**Minimum direct gap and volume per atom for a set of crystals that contain silicon**

The minimum direct gap and volume per atom given here for 14 crystals that contain silicon came from PBEsol+D3(BJ) calculations run in GPAW. Unlike the other columns, the mean atomic mass came directly from the formula of each crystal.

```
crystal     structure  minimum direct gap (eV)  volume per atom (Å³)  mean atomic mass (u)
SiO2           rutile                     5.36                  7.86                  20.0
SiGeO4         I4_1md                     3.02                  8.61                  27.5
Mg2SiO4        spinel                     5.08                  9.31                  20.1
SiC              P3m1                     2.74                 10.23                  20.0
SiC       zinc blende                     4.46                 10.24                  20.0
SiC          wurtzite                     3.87                 10.24                  20.0
MgSiN2            R3m                     1.65                 10.67                  20.1
GeSiC2          P-4m2                     1.76                 11.00                  31.2
SiO2           P3_221                     6.00                 12.39                  20.0
SiO2           P6_222                     5.68                 13.89                  20.0
SiO2            Fd-3m                     5.46                 17.31                  20.0
NaAlSi   half-Heusler                     1.50                 19.54                  26.0
MgSiP2          I-42d                     1.03                 20.18                  28.6
MgSiAs2         I-42d                     0.95                 22.68                  50.6
```

The minimum direct gap ranged from 0.95 eV for MgSiAs2 to 6.00 eV for SiO2 (P3_221). In most pairs of crystals, the one with the larger minimum direct gap had the lower mean atomic mass. Mg2SiO4 and SiC (P3m1) did not fit this. The minimum direct gap of Mg2SiO4 was larger (5.08 eV against 2.74 eV), but its mean atomic mass, 20.1 u, was higher than the 20.0 u of SiC (P3m1). The 6 crystals that contain oxygen had a mean minimum direct gap of 5.10 eV, the others one of 2.25 eV.